Each row holds one of 8 crystals that contain bismuth, with its maximum zone-centre phonon frequency without LO shift, elastic constant C44 and elastic constant C12 as calculated by MACE-MPA-0 in MACE 0.3.16.

```
crystal    structure  max. phonon at Γ, no LO shift (cm⁻¹)  C44 (GPa)  C12 (GPa)
RbFe2Bi2      I4/mmm                                180.24      15.61      42.01
Ca4BiAs         I4mm                                209.90      22.30      14.84
PdPtBiSb        P3m1                                163.57      25.09      92.39
GdV2BiO8       I-4m2                                857.55      33.57      39.14
NaPtRhBi       F-43m                                226.18      50.55      99.77
CsLi6BiO6       R-3m                                551.24      51.43      57.62
ScRu2BiO6         R3                                495.33      51.47     154.68
TaCd2BiO6        R-3                                698.45      52.81     122.40
```

The maximum zone-centre phonon frequency without LO shift ranges from 163.57 cm⁻¹ for PdPtBiSb to 857.55 cm⁻¹ for GdV2BiO8. In most cases, a crystal whose elastic constant C44 is higher also has a higher maximum zone-centre phonon frequency without LO shift. ScRu2BiO6 breaks the pattern relative to GdV2BiO8. Its elastic constant C44 is higher (51.47 GPa against 33.57 GPa), while its maximum zone-centre phonon frequency without LO shift is lower (495.33 cm⁻¹ against 857.55 cm⁻¹). The mean maximum zone-centre phonon frequency without LO shift is 650.64 cm⁻¹ among the 4 crystals that contain oxygen and 194.97 cm⁻¹ among the others. NaPtRhBi and CsLi6BiO6 have nearly the same elastic constant C44 (50.55 GPa and 51.43 GPa) but clearly different maximum zone-centre phonon frequencies without LO shift (226.18 cm⁻¹ and 551.24 cm⁻¹).